## Calculated minimum direct gap and electron affinity of films with (110) faces

The minimum direct gap and electron affinity in this table were calculated for 12 films with (110) faces with PBE+D4. The calculations were run in CP2K 2026.2. The crystal structures had been relaxed with PBE before these calculations.

```
crystal         crystal structure    film  minimum direct gap (eV)  electron affinity (eV)
ZnHgO2(110)                  Cmmm   6.1 Å                     0.19                   5.346
ZnO(110)              zinc blende  11.5 Å                     1.09                   4.917
InN(110)              zinc blende  10.7 Å                     0.43                   4.803
AlAs(110)             zinc blende  22.3 Å                     1.59                   4.381
InCuSe2(110)                I-42d   6.2 Å                     0.96                   4.282
CuInS2(110)                 I-42d   3.9 Å                     1.35                   4.005
InAs(110)             zinc blende   4.4 Å                     1.59                   3.631
AlN(110)                rock salt  12.9 Å                     1.21                   3.470
AlHO2(110)                   Pnma   4.1 Å                     3.98                   2.598
BaO(110)                rock salt   6.0 Å                     0.87                   1.621
NaC(110)                 I4_1/acd   9.6 Å                     3.43                   1.514
BaSrCl2F2(110)               Imma   8.6 Å                     5.16                   1.343
```

- In general, the electron affinity tends to be smaller where the minimum direct gap is larger, though not in every case.
- AlAs(110) goes against this trend. Its minimum direct gap is larger than that of BaO(110), 1.59 eV against 0.87 eV. Yet its electron affinity is larger, 4.381 eV against 1.621 eV.
- BaSrCl2F2(110) shows the largest minimum direct gap in the table (5.16 eV), while the smallest belongs to ZnHgO2(110) (0.19 eV).